## The volume per atom and minimum direct gap of crystals of space group P6_3mc from calculation

For 7 crystals of space group P6_3mc I computed the volume per atom and minimum direct gap with PBE+D4. The calculations were carried out in CP2K, and the table summarizes the results. The mean atomic mass column requires no calculation, as it is determined by the formula of each crystal.

<table>
<tr><th>crystal</th><th>volume per atom (Å³)</th><th>minimum direct gap (eV)</th><th>mean atomic mass (u)</th></tr>
<tr><td>GaSe</td><td>24.426</td><td>0.8</td><td>74</td></tr>
<tr><td>CaIn2AsP</td><td>25.771</td><td>0.2</td><td>75</td></tr>
<tr><td>GaInTe2</td><td>32.761</td><td>0.1</td><td>110</td></tr>
<tr><td>SiC</td><td>10.272</td><td>3.5</td><td>20</td></tr>
<tr><td>GaInSe2</td><td>26.974</td><td>0.4</td><td>86</td></tr>
<tr><td>AlGa2Sb3</td><td>29.059</td><td>0.2</td><td>89</td></tr>
<tr><td>AlPO4</td><td>17.902</td><td>5.6</td><td>20</td></tr>
</table>

Of the crystals in the table, AlPO4 has the largest minimum direct gap, 5.6 eV, and GaInTe2 has the smallest, 0.1 eV. Crystals with a higher mean atomic mass tend to have a smaller minimum direct gap, although the trend is not strict. This does not hold for GaInSe2 and CaIn2AsP. Although GaInSe2 has the higher mean atomic mass (86 u against 75 u), its minimum direct gap (0.4 eV) is larger than that of CaIn2AsP (0.2 eV). Splitting the table, the 4 crystals that contain gallium average 0.4 eV in minimum direct gap, while the others average 3.1 eV.